# Table of density of states near the Fermi level, mean nearest-neighbour distance, density and formation energy for crystals of space group I4/mcm

Listed below are the density of states near the Fermi level, mean nearest-neighbour distance, density and formation energy of 20 crystals of space group I4/mcm. All values were calculated with PBEsol in the unnamed plane-wave code.

```
crystal  DOS within 0.2 eV of the Fermi level (states/eV per atom)  mean nearest-neighbour distance (Å)  density (g/cm³)  formation energy (eV/atom)
Zr2Si                                                        0.506                               2.7437            6.182                       -0.85
Ta2Si                                                        0.556                               2.5863           13.648                       -0.60
Zr2Rh                                                        1.363                               2.7765            8.228                       -0.57
LuAgTe2                                                      0.398                               3.1156            9.502                       -0.55
Mn2B                                                         0.802                               2.1053            7.861                       -0.50
Fe2B                                                         0.832                               2.1132            7.881                       -0.38
Th2Ga                                                        0.938                               3.0566           11.157                       -0.38
MnSi2                                                        0.601                               2.3864            5.037                       -0.36
NiSi2                                                        0.301                               2.4040            5.221                       -0.34
Th2Al                                                        0.998                               3.0634           10.051                       -0.21
Th2In                                                        0.992                               3.1747           10.912                       -0.20
Zr2Fe                                                        1.007                               2.6734            7.344                       -0.18
Ta2Be                                                        0.696                               2.5088           14.204                       -0.15
TaSb2                                                        0.607                               2.8837           10.909                       -0.11
Th2Cu                                                        1.113                               2.9710           11.981                       -0.09
GaAgTe2                                                      0.183                               2.8042            7.242                       -0.02
Na2Li                                                        0.491                               3.2584            0.923                        0.05
LiSi2                                                        0.322                               2.4472            2.560                        0.22
FeBi2                                                        0.941                               2.8893           11.821                        0.28
AgSi2                                                        0.418                               2.5023            5.488                        0.44
```

The formation energy and the mean nearest-neighbour distance show no clear relation in this table. In the table, the highest formation energy belongs to AgSi2 (0.44 eV/atom) and the lowest formation energy to Zr2Si (-0.85 eV/atom). The formation energy does not follow one direction along Th2Al -0.21 eV/atom, Th2Ga -0.38 eV/atom, Th2In -0.20 eV/atom, in which one element moves down its group.